Crystals that contain indium: volume per atom, bulk modulus, transverse speed of sound and shear modulus

The 8 crystals that contain indium in the table below were treated with MACE-MPA-0 in MACE, and their calculated volume per atom, bulk modulus, transverse speed of sound and shear modulus are listed.

<table>
<tr><th>crystal</th><th>structure</th><th>volume per atom (Å³)</th><th>bulk modulus (GPa)</th><th>transverse speed of sound (km/s)</th><th>shear modulus (GPa)</th></tr>
<tr><td>AlGaIn2Sb4</td><td>Amm2</td><td>32.8</td><td>45.71</td><td>2.01</td><td>21</td></tr>
<tr><td>AlIn2As2P</td><td>Cm</td><td>26.3</td><td>66.43</td><td>2.44</td><td>27</td></tr>
<tr><td>Sc2GaInSe6</td><td>P-6m2</td><td>26.2</td><td>55.13</td><td>1.65</td><td>13</td></tr>
<tr><td>In4Au</td><td>Ccce</td><td>25.7</td><td>42.33</td><td>0.90</td><td>7</td></tr>
<tr><td>Al4InAs2P3</td><td>Imm2</td><td>22.7</td><td>84.60</td><td>3.33</td><td>38</td></tr>
<tr><td>InCuAu2</td><td>Pmmm</td><td>17.5</td><td>105.01</td><td>1.12</td><td>17</td></tr>
<tr><td>InAgO</td><td>P4/mmm</td><td>17.3</td><td>82.74</td><td>0.94</td><td>7</td></tr>
<tr><td>AlIn2N3</td><td>I-4m2</td><td>14.0</td><td>136.81</td><td>3.21</td><td>61</td></tr>
</table>

Of the crystals considered, Al4InAs2P3 has the highest transverse speed of sound, at 3.33 km/s, whereas In4Au, at 0.90 km/s, has the lowest. Broadly speaking, the transverse speed of sound follows the shear modulus: where one is higher, the other is usually higher. The comparison of InCuAu2 with Sc2GaInSe6 runs counter to this trend. Although InCuAu2 has the higher shear modulus of the two (17 GPa against 13 GPa), its transverse speed of sound is lower (1.12 km/s against 1.65 km/s). Separating the table into the 4 crystals that contain aluminium and the others gives mean transverse speeds of sound of 2.75 km/s and 1.15 km/s respectively.